The table lists the lattice parameter a and Fermi velocity of 9 crystals of the CsCl type, calculated with r2SCAN in the unnamed plane-wave code.

<table>
<tr><th>crystal</th><th>a (Å)</th><th>mean Fermi velocity (×10⁵ m/s)</th></tr>
<tr><td>ThBi</td><td>3.9391</td><td>4.026</td></tr>
<tr><td>LaAl</td><td>3.8117</td><td>5.328</td></tr>
<tr><td>ThAs</td><td>3.6504</td><td>4.806</td></tr>
<tr><td>DyAl</td><td>3.6035</td><td>0.742</td></tr>
<tr><td>GaIn</td><td>3.5553</td><td>14.971</td></tr>
<tr><td>MgTi</td><td>3.3488</td><td>2.309</td></tr>
<tr><td>TaV</td><td>3.1551</td><td>4.411</td></tr>
<tr><td>BePd</td><td>2.8127</td><td>6.292</td></tr>
<tr><td>CoNi</td><td>2.7982</td><td>3.715</td></tr>
</table>

The Fermi velocity ranges from 0.742 ×10⁵ m/s for DyAl to 14.971 ×10⁵ m/s for GaIn. The table shows no clear relation between the Fermi velocity and the lattice parameter a.